Calculations with VASP 6.6.1 at the PBEsol level yielded the density and volume per atom reported below for 9 crystals of space group R-3m.

```
crystal    density (g/cm³)  volume per atom (Å³)
BaHgSe2                4.7                  43.4
KLuTe2                 5.9                  33.3
YSc3As4                5.2                  20.8
AuPd                  16.0                  15.7
Sn2NO                  7.4                  15.0
InCo3SnS2              7.5                  15.0
In2Fe3Mo3              9.8                  14.5
HfVO4                  8.4                   9.6
AlB12C2                2.6                   7.7
```

The data do not reveal a clear dependence of the density on the volume per atom. For any crystal, the density is the quotient of the mean atomic mass and the volume per atom. If the mass is given in u and the volume in Å³, a factor of 1.6605 converts this quotient to g/cm³. The volume per atom ranges from 7.7 Å³ for AlB12C2 to 43.4 Å³ for BaHgSe2.